We calculated the density of states near the Fermi level and net spin moment per atom of 8 crystals that contain iron with PBE in Quantum ESPRESSO. The results are collected in the table below. All structures had first been relaxed with PBEsol. The properties were then calculated with another method.

| crystal | structure | DOS within 0.2 eV of the Fermi level (states/eV per atom) | net moment per atom (μB) |
|---|---|---|---|
| FeRuBi2O6 | C2/m | 0.6 | 0.5 |
| BiFeO3 | cubic perovskite | 0.5 | 0.5 |
| FePdPt2 | Pmmm | 0.9 | 1.0 |
| MnFePt6 | Fm-3m | 0.8 | 1.1 |
| MnFe2Ni2Pt3 | Pmm2 | 0.9 | 1.5 |
| Mn2Fe2Ni3Pt | Amm2 | 0.9 | 1.8 |
| Fe2CoPt | Cmcm | 0.8 | 1.9 |
| FeCo | R-3m | 1.1 | 2.0 |

The table shows a tendency for the net spin moment per atom to increase with the density of states near the Fermi level. Some crystals do not fit this tendency. Compare FePdPt2 and Fe2CoPt. FePdPt2 has the higher density of states near the Fermi level, 0.9 states/eV per atom against 0.8 states/eV per atom. Its net spin moment per atom, however, is smaller: 1.0 μB against 1.9 μB. Some of these crystals exist only on paper. Calculations like these do not show which of them can be made.